Each row of the table is one of 6 crystals of two elements, and the columns give the Debye temperature and density. These values were obtained by calculation with r2SCAN+rVV10 in VASP.

```
crystal           elastic Debye temperature (K)  density (g/cm³)
WN (WC type)                             518.71            16.22
TiRu (CsCl type)                         515.78             8.60
ZrN (rock salt)                          674.39             7.27
ZnO (rock salt)                          508.59             6.97
TiO (Pm-3m)                              403.20             4.77
InP (wurtzite)                           300.94             4.75
```

Of all the crystals listed, WN has the highest density and InP the lowest density, with 16.22 g/cm³ and 4.75 g/cm³. In this table, density and Debye temperature tend to move in the same direction, with a higher density in most cases pairing with a higher Debye temperature. The trend breaks for WN and ZrN: WN has a higher density (16.22 g/cm³, against 7.27 g/cm³ for ZrN), but the Debye temperature of WN is lower, at 518.71 K against 674.39 K.